For 6 films that contain zinc, the minimum direct gap, electron affinity and ionisation energy are given in the following table. The values were obtained from calculations with PBEsol+D3(BJ) in SIESTA. Before these calculations, the crystal structures had been relaxed with PBE.

| crystal | crystal structure | film | minimum direct gap (eV) | electron affinity (eV) | ionisation energy (eV) |
|---|---|---|---|---|---|
| MgZn2CdO4(11-20) | P3m1 | 8.4 Å | 1.350 | 4.4 | 5.8 |
| ZnSiN2(11-20) | R3m | 7.7 Å | 1.247 | 4.3 | 5.6 |
| Zn3HgS4(010) | Cm | 7.9 Å | 2.194 | 3.7 | 5.9 |
| Zn3Se2S(11-20) | P3m1 | 8.0 Å | 2.240 | 3.7 | 6.0 |
| Zn5TeSeS3(100) | Imm2 | 8.0 Å | 1.648 | 3.5 | 5.1 |
| Mg2ZnO3(010) | Immm | 6.4 Å | 2.517 | 2.4 | 4.9 |

As a rule, crystals with a larger electron affinity are seen to have a smaller minimum direct gap, although there are exceptions. Not all crystals follow the trend, as Zn3Se2S(11-20) and Zn5TeSeS3(100) show. The electron affinity is larger for Zn3Se2S(11-20) (3.7 eV versus 3.5 eV), but the minimum direct gap of Zn3Se2S(11-20), 2.240 eV, is larger than that of Zn5TeSeS3(100), 1.648 eV. The largest minimum direct gap in the table is found for Mg2ZnO3(010) (2.517 eV), and the smallest minimum direct gap for ZnSiN2(11-20) (1.247 eV).